Calculated bulk modulus, elastic constant C13 and effective electron mass of crystals of three elements

For 6 crystals of three elements, the table gives the bulk modulus, elastic constant C13 and effective electron mass as obtained from LAK calculations carried out with VASP 6.6.1.

```
crystal   structure  bulk modulus (GPa)  C13 (GPa)  electron mass (mₑ)
YGaN2         P-4m2              134.25        119                 0.2
KNbO3           R3m              113.42         55                 1.1
AlInAs2       P-4m2               62.63         44                 0.1
BeSeO4          I-4               35.84         33                 0.7
Al3Sb2As       P3m1               57.14         27                 0.1
BeTeO4          I-4               25.00         21                 0.6
```

Crystals with a higher bulk modulus tend to have a higher elastic constant C13 as well, although the trend is not without exceptions. Al3Sb2As and BeSeO4 go against this trend. Al3Sb2As has the higher bulk modulus of the two (57.14 GPa against 35.84 GPa), yet its elastic constant C13, 27 GPa, is lower than that of BeSeO4, 33 GPa. Of the crystals listed, YGaN2 has the highest bulk modulus, 134.25 GPa, and BeTeO4 the lowest, 25.00 GPa.